This entry gives the calculated minimum direct gap and effective hole mass for 13 crystals that contain sulfur, obtained with r2SCAN in Quantum ESPRESSO 7.5. The calculations use crystal structures relaxed beforehand with another method, PBEsol. The mean atomic mass does not come from the calculations. It follows from the formula.

```
crystal       structure  minimum direct gap (eV)  mean atomic mass (u)  hole mass (mₑ)
MgCdHgS3           P3m1                    1.016                 72.25           0.314
CdS         zinc blende                    1.435                 72.23           0.329
CsNaS            P4/nmm                    3.183                 62.65           1.312
CdZnS2            P-4m2                    1.891                 60.48           0.373
SrS           rock salt                    3.376                 59.84           0.545
MgZn2Cd3S6         P3m1                    1.880                 57.05           0.517
MgBeHgS3           P3m1                    1.617                 55.01           0.621
BaPS3            P2_1/c                    3.472                 52.90           1.311
ZnS         zinc blende                    2.730                 48.72           0.395
ZnS              P6_3mc                    2.770                 48.72           0.436
ZnS            wurtzite                    2.807                 48.72           0.475
Na3AgS2            Ibam                    3.026                 40.16           1.281
SiS2           P4_12_12                    3.273                 30.74           0.697
```

As a rule, the effective hole mass is larger where the minimum direct gap is larger, with some exceptions. ZnS (P6_3mc) runs against this trend. Its minimum direct gap is larger than that of MgBeHgS3 (2.770 eV against 1.617 eV), yet its effective hole mass is smaller (0.436 mₑ against 0.621 mₑ).